# Calculated maximum atomic spin moment and substitution energy of point defects in crystals that contain cobalt

For 8 point defects in crystals that contain cobalt, the maximum atomic spin moment and substitution energy below were computed with PBEsol using VASP.

```
crystal	crystal structure	defect	max. spin moment of an atom (μB)	substitution energy (eV)
FeCo	CsCl type	Mo-doped, cell of 32 atoms	2.76	1.10
MnBe2Co	Heusler	Al-doped, cell of 32 atoms	2.63	0.71
MnGaCo2	Heusler	Cr-doped, cell of 32 atoms	2.72	0.48
MnCo2Sn	Heusler	Fe-doped, cell of 32 atoms	3.13	0.44
Fe2Co3Ni3	P-4m2	Mn-doped, cell of 32 atoms	2.72	0.28
CoRh	WC type	Ru-doped, cell of 36 atoms	1.90	0.05
Fe2CoNi	Pmm2	Pt-doped, cell of 24 atoms	2.56	-0.26
Co	fcc	Be-doped, cell of 27 atoms	1.58	-0.28
```

Crystals with a higher substitution energy mostly have a larger maximum atomic spin moment as well. Al-doped MnBe2Co goes against this: its substitution energy is higher than that of Fe-doped MnCo2Sn (0.71 eV against 0.44 eV), yet its maximum atomic spin moment is smaller (2.63 μB against 3.13 μB). At the extremes of substitution energy stand Mo-doped FeCo with 1.10 eV and Be-doped Co with -0.28 eV. The energies given are those of neutral defects, taking atoms from or giving them to the pure elements.